## Calculated densities of states near the Fermi level: crystals that contain nitrogen

The table below collects the densities of states near the Fermi level for 10 crystals that contain nitrogen, computed with revPBE in FLEUR. For the structures, we used ones already relaxed with PBEsol, a separate method from the one used here. Mean atomic mass is different: there is no calculation behind it, just the chemical formula.

\begin{tabular}{lrrr}
\hline
crystal & structure & DOS within 0.2 eV of the Fermi level (states/eV per atom) & mean atomic mass (u) \\
\hline
NbN & NiAs type & 0.197 & 53.46 \\
ZrTiN2 & R-3m & 0.389 & 41.78 \\
WN & NiAs type & 0.396 & 98.92 \\
InB3N4 & P3m1 & 0.143 & 25.41 \\
MoN & WC type & 0.538 & 54.98 \\
Zr2NbCN2 & I4mm & 0.304 & 52.56 \\
Zr3N2 & R-3c & 0.410 & 60.34 \\
ZrHfTi2N4 & Pmmm & 0.403 & 52.68 \\
NbMo3N4 & Cmmm & 0.613 & 54.60 \\
HfN & WC type & 0.754 & 96.25 \\
\hline
\end{tabular}

Of all the crystals here, HfN gives the highest density of states near the Fermi level, 0.754 states/eV per atom, and InB3N4 the lowest density of states near the Fermi level, 0.143 states/eV per atom. As a rough rule in this table, a higher density of states near the Fermi level goes along with a higher mean atomic mass, with some exceptions. Not every pair fits. With 0.613 states/eV per atom, NbMo3N4 has a higher density of states near the Fermi level than WN (0.396 states/eV per atom), and still its mean atomic mass of 54.60 u is lower than that of WN, 98.92 u. Similar density of states near the Fermi level doesn't mean similar mean atomic mass, as WN (0.396 states/eV per atom) and ZrHfTi2N4 (0.403 states/eV per atom) show with a mean atomic mass of 98.92 u and 52.68 u respectively.